The table lists the bulk modulus, minimum optical phonon frequency and formation energy of 12 crystals of space group C2/m. All values were calculated with PBEsol in the unnamed plane-wave code.

| crystal | bulk modulus (GPa) | min. optical phonon at Γ (cm⁻¹) | formation energy (eV/atom) |
|---|---|---|---|
| Sc7AlN8 | 215.6 | 170 | −1.94 |
| Sc2Se3 | 56.8 | 59 | −1.67 |
| HfTi2Nb3N6 | 306.8 | 83 | −1.54 |
| SrZrNi4P4 | 155.7 | 105 | −0.92 |
| Co2CuBiO4 | 161.9 | 48 | −0.86 |
| GaInS3 | 63.1 | −86 | −0.53 |
| WMo2N3 | 391.6 | 110 | −0.53 |
| InCu7O4 | 90.1 | 33 | −0.40 |
| VW3Si6Ge2 | 210.1 | 99 | −0.36 |
| Nb2Mo3 | 241.6 | 151 | −0.09 |
| TiTa2CrW2 | 238.8 | 117 | −0.06 |
| TaCu5 | 175.4 | 83 | 0.10 |

The highest formation energy belongs to TaCu5, at 0.10 eV/atom. The lowest formation energy belongs to Sc7AlN8, at −1.94 eV/atom. Sorting by formation energy gives no clear order in the bulk modulus. The mean formation energy is −1.34 eV/atom for the 3 crystals that contain nitrogen, and −0.53 eV/atom for the rest.

Read the negative entries as imaginary frequencies. They show that the structure is not stable in this form. The calculations describe each crystal but not its preparation. Some of these crystals are purely theoretical.